We calculated the maximum atomic spin moments of 17 crystals that contain aluminium with r2SCAN+rVV10 in VASP. The results are collected in the table below. Before these calculations, the structures had been relaxed with PBEsol, which is a different method. Only the mean atomic mass does not come from the calculations. It is computed from the formula.

| crystal | max. spin moment of an atom (μB) | mean atomic mass (u) |
|---|---|---|
| AlCoCuAg (I-4m2) | 1.78 | 64.33 |
| MnAlAgPt (F-43m) | 4.00 | 96.22 |
| NdAlO3 (R-3c) | 2.70 | 43.84 |
| Al4CoNiRh2 (P4/mmm) | 0.85 | 53.92 |
| Al4FeHgS8 (F-43m) | 3.42 | 44.35 |
| CeAl4 (I4/mmm) | 0.89 | 49.61 |
| AlCoRu (Cmcm) | 1.97 | 62.33 |
| AlFe2BiO6 (R3) | 3.91 | 44.36 |
| AlFe2B2 (Cmmm) | 1.57 | 32.06 |
| NdAlO3 (cubic perovskite) | 2.71 | 43.84 |
| AlFeCo2 (Heusler) | 2.89 | 50.17 |
| MnAlFe2 (Heusler) | 2.31 | 48.40 |
| MnAl2FeSn2 (P-4m2) | 3.02 | 67.03 |
| Al2Fe6Si3Sn (P3m1) | 1.86 | 49.33 |
| Al4FeHgO8 (F-43m) | 3.60 | 35.17 |
| AlNi3 (Cu3Au type) | 0.33 | 50.77 |
| LuTiAl2O6 (P4/mmm) | 1.07 | 37.28 |

There is no clear trend linking the mean atomic mass to the maximum atomic spin moment in this set of crystals. Among these crystals, the maximum atomic spin moment ranges from 0.33 μB for AlNi3 to 4.00 μB for MnAlAgPt. Averaged over the 8 crystals that contain iron, the maximum atomic spin moment is 2.82 μB. Averaged over the rest, it is 1.81 μB. For CeAl4 and AlFeCo2, the mean atomic mass is 49.61 u and 50.17 u, respectively, which is nearly the same. The maximum atomic spin moment is 0.89 μB and 2.89 μB, which is clearly different.